## Crystals of space group P-6m2 that contain sulfur, density of states near the Fermi level and lattice parameter a

The table lists density of states near the Fermi level and lattice parameter a for 18 crystals of space group P-6m2 that contain sulfur, calculated with PBE+D3(BJ) in the unnamed plane-wave code. The mean atomic mass is not a calculated result. It follows from the formula.

| crystal | DOS within 0.2 eV of the Fermi level (states/eV per atom) | a (Å) | mean atomic mass (u) |
|---|---|---|---|
| ZrVS4 | 0.33 | 3.36 | 45.07 |
| VMoS4 | 0.31 | 3.14 | 45.86 |
| NbMoS4 | 0.43 | 3.23 | 52.85 |
| TiReS4 | 0.62 | 3.26 | 60.39 |
| VWS4 | 0.31 | 3.15 | 60.50 |
| NbWS4 | 0.42 | 3.23 | 67.50 |
| ZrReS4 | 0.59 | 3.38 | 67.61 |
| ReSnS4 | 0.38 | 3.41 | 72.19 |
| TaWS4 | 0.39 | 3.23 | 82.17 |
| GaAuS2 | 0.28 | 3.82 | 82.70 |
| ReWS4 | 0.58 | 3.14 | 83.05 |
| NbWSe2S2 | 0.47 | 3.28 | 83.13 |
| NbReSe2S2 | 0.74 | 3.32 | 83.53 |
| TiReTe2S2 | 0.91 | 3.38 | 92.23 |
| TaMoTe2S2 | 0.59 | 3.37 | 99.37 |
| TaSnTe2S2 | 0.57 | 3.32 | 103.16 |
| TaTeS | 1.11 | 3.38 | 113.54 |
| TaReTe2S2 | 1.04 | 3.37 | 114.41 |

- Density of states near the Fermi level: maximum 1.11 states/eV per atom (TaTeS), minimum 0.28 states/eV per atom (GaAuS2).
- In most cases, the higher the density of states near the Fermi level, the higher the mean atomic mass.
- Compare NbMoS4 and GaAuS2: density of states near the Fermi level 0.43 states/eV per atom against 0.28 states/eV per atom, mean atomic mass 52.85 u against 82.70 u. Here the higher density of states near the Fermi level comes with a mean atomic mass that is lower.
- A further exception is TiReS4. Its density of states near the Fermi level of 0.62 states/eV per atom is higher than that of TaWS4 (0.39 states/eV per atom), but its mean atomic mass of 60.39 u is lower than the 82.17 u of TaWS4.
- Of the crystals listed, 5 contain tellurium. Their mean density of states near the Fermi level is 0.84 states/eV per atom, against 0.45 states/eV per atom for the others.
- The series VWS4 0.31 states/eV per atom, NbWS4 0.42 states/eV per atom, TaWS4 0.39 states/eV per atom replaces one element by the next below it in its group. The density of states near the Fermi level rises at some steps and falls at others.